For 6 crystals of space group I4/mcm, the band gaps shown below come from calculations with LDA, run in Quantum ESPRESSO. Before these calculations, the crystal structures had been relaxed with PBE. No calculation was needed for the mean atomic mass, which the formula determines.

\begin{tabular}{lrr}
\hline
crystal & band gap (eV) & mean atomic mass (u) \\
\hline
AlTlF4 & 4.09 & 51.2 \\
AlTlCl4 & 3.34 & 62.2 \\
MgZrO3 & 1.93 & 32.7 \\
InS & 0.20 & 73.4 \\
InTe & 0.00 & 121.2 \\
InSe & 0.00 & 96.9 \\
\hline
\end{tabular}

Among the 3 crystals that contain indium, the mean band gap is 0.07 eV. For all the others it is 3.12 eV. As a rule, the mean atomic mass falls as the band gap rises in this table. The tendency has exceptions, among them AlTlF4 and MgZrO3. Although the band gap of AlTlF4 is larger, at 4.09 eV against 1.93 eV, its mean atomic mass is higher: 51.2 u against 32.7 u.